Elastic constant C33, elastic constant C44 and density across a set of crystals that contain phosphorus

We start from 8 crystals that contain phosphorus. For each of them the table gives the elastic constant C33, elastic constant C44 and density, calculated at the PET-OMAD-S level with UPET. A calculation like this cannot show that a crystal can be made, and some of the crystals listed have so far existed only on paper.

```
crystal	C33 (GPa)	C44 (GPa)	density (g/cm³)
LiPN2 (I-42d)	208.09	147.82	2.9
Al2PN (P-4m2)	176.23	78.44	2.8
YScAl2P4 (R-3m)	162.51	55.53	3.6
Sc2Cd2P2C (P-6m2)	216.66	40.60	4.9
KRh2P2 (I4/mmm)	51.99	23.78	5.2
Sc2Pb2P2C (P-6m2)	108.56	9.23	6.3
LiCu4As2P (P4/mmm)	122.00	5.60	4.9
LiAlPBr (R3m)	29.27	2.12	2.6
```

No crystal in the table exceeds Sc2Cd2P2C in elastic constant C33 (216.66 GPa), and none falls below LiAlPBr (29.27 GPa). Compare the elastic constant C33 with the elastic constant C44: where one is higher, the other is usually higher too. The tendency does not hold for Sc2Cd2P2C and Al2PN. The elastic constant C33 of Sc2Cd2P2C is higher, 216.66 GPa against 176.23 GPa, but its elastic constant C44, 40.60 GPa, is lower than that of Al2PN, 78.44 GPa.